Here are 11 point defects in crystals that contain antimony with their maximum atomic spin moment, distance to the site's neighbours and change in volume per atom. Every value comes from an r2SCAN calculation in the unnamed plane-wave code.

```
crystal     crystal structure                      defect  max. spin moment of an atom (μB)  mean distance to neighbours (Å)  change in volume (%)
InSb              zinc blende                      25% Gd                              7.12                           3.0000                   6.3
GaAlSb2                   R3m  Ti-doped, cell of 28 atoms                              0.88                           2.7173                   0.8
PbSb2S3O3                  Cm  Sn-doped, cell of 27 atoms                              0.31                           2.0888                   0.6
GdSb                rock salt                    6.25% Mg                              7.13                           3.2504                   0.3
Al8SbAs7                   C2                    3.57% Sn                              0.11                           2.6409                   0.9
CdSbS2Br                 C2/m                    16.7% Se                              0.16                           2.6517                   0.0
K2TaSbO6               P4/mmm                     8.33% N                              0.64                           2.0384                   1.5
Al6SbAs5                 P3m1  Ti-doped, cell of 48 atoms                              0.79                           2.5205                   0.5
AlIn5Sb2P4               P3m1   S-doped, cell of 36 atoms                              0.19                           2.6227                  -1.3
MnRhSb           half-Heusler  In-doped, cell of 24 atoms                              4.16                           2.6852                   0.4
GaSb              zinc blende                    6.25% Ta                              1.21                           2.7252                   1.0
```

The largest maximum atomic spin moment belongs to GdSb with 6.25% Mg, at 7.13 μB, and the smallest maximum atomic spin moment to Al8SbAs7 with 3.57% Sn, at 0.11 μB. On the whole, the crystals with a larger maximum atomic spin moment are also the ones with a larger distance to the site's neighbours. K2TaSbO6 with 8.33% N breaks this: its maximum atomic spin moment is larger than that of Al8SbAs7 with 3.57% Sn, 0.64 μB against 0.11 μB, yet its distance to the site's neighbours is smaller, 2.0384 Å against 2.6409 Å. Ti-doped Al6SbAs5 and CdSbS2Br with 16.7% Se break the trend too: Ti-doped Al6SbAs5 has the larger maximum atomic spin moment, 0.79 μB against 0.16 μB, yet its distance to the site's neighbours is smaller, 2.5205 Å against 2.6517 Å. For the 4 crystals that contain aluminium, the mean maximum atomic spin moment comes to 0.49 μB. The others average 2.96 μB.